For 9 crystals that contain nitrogen, the density and volume per atom were calculated with CHGNet 0.3.0, using the chgnet package, and are given below. The mean atomic mass was taken from the formula and was not calculated.

```
crystal   structure  density (g/cm³)  mean atomic mass (u)  volume per atom (Å³)
Ta2N          P-31m            15.46                125.30                 13.46
Hf4CN3         C2/m            13.39                 96.00                 11.91
In4AsN3       P-43m             6.30                 72.03                 18.99
InN        wurtzite             6.65                 64.41                 16.09
Ca2Mn2N      P4/mmm             3.49                 40.81                 19.39
Al3In2N5       R-3m             6.12                 38.06                 10.32
Ti4C3N         R-3m             4.99                 30.19                 10.04
ScN        P6_3/mmc             3.63                 29.48                 13.49
AlB5N6           R3             3.43                 13.76                  6.65
```

In most cases, a higher mean atomic mass went with a higher density. One counterexample was Ca2Mn2N, whose mean atomic mass of 40.81 u was higher than that of Ti4C3N, at 30.19 u. Its density, 3.49 g/cm³, was nevertheless lower than the 4.99 g/cm³ found for Ti4C3N.

The lower density of Ca2Mn2N came from the room its atoms took up, 19.39 Å³ per atom against 10.04 Å³ for Ti4C3N. This outweighed their higher mass. The highest density in the table, 15.46 g/cm³, was found for Ta2N. The lowest, 3.43 g/cm³, was found for AlB5N6.